The table lists the calculated density and lattice parameter a of 14 crystals of space group P3m1 that contain carbon, obtained at the CHGNet 0.3.0 level with the chgnet package. Unlike the other columns, the mean atomic mass required no calculation beyond the formula.

```
crystal      mean atomic mass (u)  density (g/cm³)   a (Å)
GeSn4C3                      72.9              6.4  3.6351
Si3GeSnC3                    39.0              4.6  3.3102
Zr3TaAl2C2                   66.6              6.7  3.2786
Si2GeC                       35.2              4.0  3.2780
Si3C                         24.1              2.8  3.2733
NbSiC2                       36.3              4.9  3.2267
ZrWC                         95.7             11.0  3.1701
Si3GeC4                      25.6              3.8  3.1249
Si7GeC8                      22.8              3.5  3.1130
HfTiNb2C2N2                  58.0              8.7  3.0902
ZrVCN                        42.0              6.4  3.0088
TiMoCN                       42.5              6.9  2.9384
Ti3WCN3                      47.7              7.8  2.9274
SiC2                         17.4              3.3  2.8715
```

The mean atomic masses did not follow the lattice parameters a in any evident way. Zr3TaAl2C2 and Si3C matched closely in lattice parameter a, with 3.2786 Å and 3.2733 Å, while their mean atomic masses of 66.6 u and 24.1 u were clearly apart.

Whether every one of these crystals could be made was not something the calculations could answer. Some were known only on paper.